For 9 crystals of space group R3, band gap and maximum atomic spin moment were calculated with PBE using Quantum ESPRESSO. The results are tabulated below. As is usual for PBE, the calculated band gaps tend to fall below measured values.

<table>
<tr><th>crystal</th><th>band gap (eV)</th><th>max. spin moment of an atom (μB)</th></tr>
<tr><td>MgTi2MnO6</td><td>1.25</td><td>3.9</td></tr>
<tr><td>YCr2BiO6</td><td>0.90</td><td>2.5</td></tr>
<tr><td>Ni2PtTeO6</td><td>0.48</td><td>1.5</td></tr>
<tr><td>BaSrLaRuO6</td><td>0.41</td><td>1.6</td></tr>
<tr><td>CrFe3O6</td><td>0.37</td><td>3.5</td></tr>
<tr><td>YV3O6</td><td>0.00</td><td>1.5</td></tr>
<tr><td>V3CrO6</td><td>0.00</td><td>2.1</td></tr>
<tr><td>Ta3CoW2Mo3</td><td>0.00</td><td>1.4</td></tr>
<tr><td>Fe4Si3Ge</td><td>0.00</td><td>1.1</td></tr>
</table>

In most cases, the band gap increases as the maximum atomic spin moment does. Against this tendency, V3CrO6 has a larger maximum atomic spin moment than Ni2PtTeO6 (2.1 μB against 1.5 μB) and still a smaller band gap (0.00 eV against 0.48 eV).